### Computed formation energy, mean nearest-neighbour distance and density of states near the Fermi level of crystals of space group Pmm2 that contain tin

Using PBE in VASP, we calculated the formation energy, mean nearest-neighbour distance and density of states near the Fermi level of 13 crystals of space group Pmm2 that contain tin, which the table below summarizes. No calculation enters the mean atomic mass, which is fixed by the chemical formula.

```
crystal      formation energy (eV/atom)  mean nearest-neighbour distance (Å)  DOS within 0.2 eV of the Fermi level (states/eV per atom)  mean atomic mass (u)
Ca2NbSnO6                         -2.42                                2.088                                                       0.22                    39
RuSnPb2O6                         -1.13                                2.115                                                       0.30                    73
Ba2TiSnSe6                        -1.17                                2.672                                                       0.30                    92
Cu5PdSn2                          -0.10                                2.674                                                       0.31                    83
NiCuAgSn                           0.03                                2.686                                                       0.44                    87
Ni3Ag2AuSn2                       -0.02                                2.710                                                       0.55                   103
CoAg2Sn                            0.20                                2.714                                                       0.75                    98
Mg3Pt3SnSb                        -0.43                                2.749                                                       0.34                   112
Ag5PdSn2                          -0.10                                2.907                                                       0.30                   110
Li3Ag3Sn2                         -0.26                                2.909                                                       0.27                    73
Au5PdSn2                          -0.14                                2.923                                                       0.29                   166
In3Ag3Sn2                          0.07                                2.951                                                       0.38                   113
Zr4Hf3Sn                          -0.11                                3.133                                                       0.97                   127
```

A higher density of states near the Fermi level is, in most cases, accompanied by a higher formation energy. Compared with In3Ag3Sn2, Zr4Hf3Sn has a higher density of states near the Fermi level (0.97 states/eV per atom against 0.38 states/eV per atom) but a lower formation energy (-0.11 eV/atom against 0.07 eV/atom), contrary to the trend.

Zr4Hf3Sn has the highest density of states near the Fermi level in the table, and Ca2NbSnO6 has the lowest density of states near the Fermi level. Along the series Cu5PdSn2 0.31 states/eV per atom, Ag5PdSn2 0.30 states/eV per atom, Au5PdSn2 0.29 states/eV per atom, each step down the group lowers the density of states near the Fermi level.